**A table of outward shift of the neighbours and gap between filled and empty levels for point defects in crystals that contain selenium**

We begin with a table of 20 point defects in crystals that contain selenium. It shows the outward shift of the neighbours and gap between filled and empty levels of each crystal, calculated in VASP with PBEsol.

| crystal | crystal structure | defect | mean outward shift of neighbours (Å) | gap between filled and empty levels (eV) |
|---|---|---|---|---|
| Mg3CdTe3Se | Pmm2 | Te vacancy (next to 1 Cd and 3 Mg), cell of 31 atoms | -0.339 | 1.837 |
| Zn3CdSe2S2 | P3m1 | Se vacancy (next to 3 Cd and 1 Zn), cell of 31 atoms | -0.266 | 1.449 |
| MgCdSe2 | I-42d | Cd-on-Mg antisite, cell of 32 atoms | 0.059 | 1.357 |
| Mo3Te2Se3S | – | Se vacancy (site 2 of 3), sheet, cell of 26 atoms | -0.028 | 0.876 |
| Zn2Cd4Se3S3 | P3m1 | Se vacancy (next to 1 Cd and 3 Zn), cell of 35 atoms | -0.054 | 0.857 |
| Y2Se2S | P-6m2 | Se-on-S antisite, −1% biaxial strain in the (0001) plane, cell of 35 atoms | 0.093 | 0.711 |
| Zn3TeSeS | P3m1 | Te-on-Se antisite, cell of 24 atoms | 0.118 | 0.433 |
| InSb3Te3Se3 | – | Te-on-Se antisite (site 1 of 3), sheet, cell of 20 atoms | 0.032 | 0.430 |
| ZnHgSeS | R3m | Hg-on-S antisite, cell of 28 atoms | 0.159 | 0.341 |
| K2Se | I4/mmm | Se-on-K antisite, +1.5% biaxial strain in the (001) plane, cell of 24 atoms | 0.089 | 0.243 |
| CdHgSeS | R3m | Hg-on-S antisite, cell of 28 atoms | 0.307 | 0.072 |
| Zn3Hg3TeSe5 | P3m1 | Se-on-Hg antisite (next to 4 Se), cell of 36 atoms | -0.006 | 0.051 |
| Ge3Sn2Te2Se3 | Cm | Ge vacancy (site 1 of 3), cell of 29 atoms | 0.023 | 0.000 |
| Zn2InCuSe4 | I-42m | Zn vacancy, cell of 31 atoms | -0.157 | 0.000 |
| NaAgSe | P4/nmm | Ag-on-Na antisite, cell of 24 atoms | -0.046 | 0.000 |
| Pt2TeSe3 | – | Se vacancy (site 1 of 3), sheet, cell of 23 atoms | 0.012 | 0.000 |
| MgSe3N | – | Mg vacancy, sheet, cell of 29 atoms | -0.013 | 0.000 |
| Cd3Te2Se | Pm | Cd vacancy (site 6 of 6), cell of 23 atoms | -0.193 | 0.000 |
| YHSe | P-6m2 | Y vacancy, cell of 23 atoms | 0.056 | 0.000 |
| AlTlSeS | R3m | Se vacancy, cell of 27 atoms | 0.262 | 0.000 |

We find no clear connection between gap between filled and empty levels and outward shift of the neighbours among these crystals. Averaged over the 3 crystals that contain magnesium, the gap between filled and empty levels comes to 1.065 eV, compared with 0.321 eV for the others.